**How point defects in crystals that contain platinum compare in distance to the site's neighbours and change in volume per atom**

Each of the 20 point defects in crystals that contain platinum in this table comes with its distance to the site's neighbours and change in volume per atom, as calculated with EAM in LAMMPS.

```
crystal,crystal structure,defect,mean distance to neighbours (Å),change in volume (%)
AlPtMo6,Pm-3,"Au-doped, cell of 32 atoms",2.843,0.47
Au3Pt4,R-3m,25% Pd,2.799,-0.90
FeCo6Pt7,P4/mmm,7.14% Pb,2.793,3.02
PdPt4,C2/m,"12.5% Ni, +0.5% biaxial strain in the (001) plane",2.719,-2.34
FePt3,P4/mmm,"Pd-doped, cell of 32 atoms",2.706,-0.05
Al4CuPt3,R3,"Au-doped, cell of 32 atoms",2.691,1.61
CoCuPt,P3m1,11.1% Ag,2.652,1.93
Co3Ni2Pt2,I4/mmm,10% Ag,2.640,0.65
CoCuPt2,Pmmm,6.25% Pd,2.639,0.08
FeCoPt2,P4/mmm,"Cu-doped, cell of 32 atoms",2.639,-0.02
Ni2Pt,P-3m1,5.56% Al,2.616,1.70
CuPt,P3m1,16.7% Co,2.607,-0.17
FeNiPdPt,Pmmm,25% Co,2.597,-1.32
FeNi6Pt,P4/mmm,"Ag-doped, cell of 32 atoms",2.571,1.39
FeNiPt,P3m1,11.1% Cu,2.569,-1.34
Co3Ni4Pt,P4/mmm,12.5% Cu,2.559,0.32
FeCo2Pt,C2/m,8.33% Ni,2.557,-0.18
Ni6Pt,R-3m,4.17% Pd,2.548,1.32
Fe5Ni4Pt,Pmmm,12.5% Co,2.530,0.14
Co13Pt3,P-6m2,"Fe-doped, cell of 48 atoms",2.518,-0.67
```

Of all the crystals here, Au-doped AlPtMo6 has the largest distance to the site's neighbours (2.843 Å) and Fe-doped Co13Pt3 the smallest (2.518 Å). In this set, the change in volume per atom does not follow the distance to the site's neighbours in any obvious way. Take Au3Pt4 with 25% Pd and FeCo6Pt7 with 7.14% Pb. Their distances to the site's neighbours are almost equal, at 2.799 Å and 2.793 Å, while their changes in volume per atom, at -0.90 % and 3.02 %, are clearly different. Averaged over the 8 crystals that contain nickel, the distance to the site's neighbours is 2.579 Å. Averaged over all the others, it is 2.680 Å.